## Calculated Young's modulus, minimum optical phonon frequency, bulk modulus and maximum zone-centre phonon frequency without LO shift of crystals of three elements

We calculated the Young's modulus, minimum optical phonon frequency, bulk modulus and maximum zone-centre phonon frequency without LO shift of 11 crystals of three elements with PBEsol in VASP, and the table summarizes the results.

```
crystal,structure,Young's modulus (GPa),min. optical phonon at Γ (cm⁻¹),bulk modulus (GPa),"max. phonon at Γ, no LO shift (cm⁻¹)"
AgAsS,Pnma,38.0,20.0,57.94,381.1
Zn2HgSe3,Imm2,61.2,33.5,60.99,222.6
CsBiTe2,R-3m,37.2,44.0,27.16,127.1
InAlSb2,I-42d,63.5,45.4,48.28,310.5
Mg2AuAs,Heusler,90.0,47.4,76.80,225.6
BPSe4,I-4,49.5,70.5,29.96,603.6
Si5SnC6,P3m1,374.8,91.0,201.38,930.8
TiCu4Ru,F-43m,142.7,93.5,192.64,404.3
Lu3InN4,C2/m,301.3,95.8,184.27,584.0
VFeP,half-Heusler,305.6,307.6,235.23,377.8
LiInC,half-Heusler,189.9,381.9,100.79,412.4
```

The Young's modulus is highest for Si5SnC6 (374.8 GPa) and lowest for CsBiTe2 (37.2 GPa). Crystals with a higher Young's modulus mostly have a higher bulk modulus as well, though this is a tendency and not a strict rule. InAlSb2 and AgAsS go against this trend. InAlSb2 has the higher Young's modulus of the two (63.5 GPa against 38.0 GPa), yet its bulk modulus (48.28 GPa) is lower than that of AgAsS (57.94 GPa).